**Results: estimated Vickers hardness and elastic constant C44 of crystals that contain gallium**

The table below lists the estimated Vickers hardness and elastic constant C44 of 6 crystals that contain gallium, as calculated with vdW-DF-C09 in SIESTA.

```
crystal	structure	estimated Vickers hardness (GPa)	C44 (GPa)
Ga2InSbAs2	P3m1	4.2	23.8
GaAlSb2	R3m	4.4	25.8
GaAlAs2	R3m	6.0	34.9
GaP	wurtzite	7.4	39.2
GaBP2	P3m1	11.7	62.1
GaBP2	R3m	11.8	69.7
```

The lowest elastic constant C44 was calculated for Ga2InSbAs2, 23.8 GPa, whereas GaBP2 (R3m) reaches the highest elastic constant C44 in the set, 69.7 GPa. No crystal is out of place: the order by estimated Vickers hardness and the order by elastic constant C44 are the same.